The table lists 10 point defects in crystals that contain indium with their change in volume per atom, maximum gap near the Fermi level and distance to the site's neighbours. All values come from r2SCAN calculations run in the unnamed plane-wave code.

| crystal | crystal structure | defect | change in volume (%) | max. gap near the Fermi level (eV) | mean distance to neighbours (Å) |
|---|---|---|---|---|---|
| InCuO2 | R-3m | 12.5% S | 3.707 | 0.72 | 2.129 |
| InN | wurtzite | 5.56% Pb | 1.207 | 0.20 | 2.226 |
| AlGa4InN6 | Cm | O-doped, cell of 36 atoms | 0.836 | 1.85 | 2.030 |
| GaInP2 | P-4m2 | Sn-doped, cell of 32 atoms | 0.721 | 1.24 | 2.549 |
| Sc3In2N5 | C2/m | Cd-doped, cell of 30 atoms | 0.332 | 2.04 | 2.375 |
| In3AsP2 | Imm2 | 11.1% Si | -0.113 | 0.55 | 2.564 |
| ScIn3S6 | R3 | Ga-doped, cell of 40 atoms | -1.096 | 1.86 | 2.533 |
| In7As6P | R3 | Zn-doped, cell of 28 atoms | -1.806 | 0.30 | 2.461 |
| In2HgS4 | I4_1/amd | Si-doped, cell of 28 atoms | -1.859 | 0.60 | 2.403 |
| InCu7O4 | C2/m | F-doped, cell of 36 atoms | -5.591 | 0.43 | 2.228 |

In the table, Cd-doped Sc3In2N5 has the largest maximum gap near the Fermi level. That value is 2.04 eV. At the other end sits InN with 5.56% Pb, with 0.20 eV. For these crystals, the change in volume per atom and the maximum gap near the Fermi level show no clear link.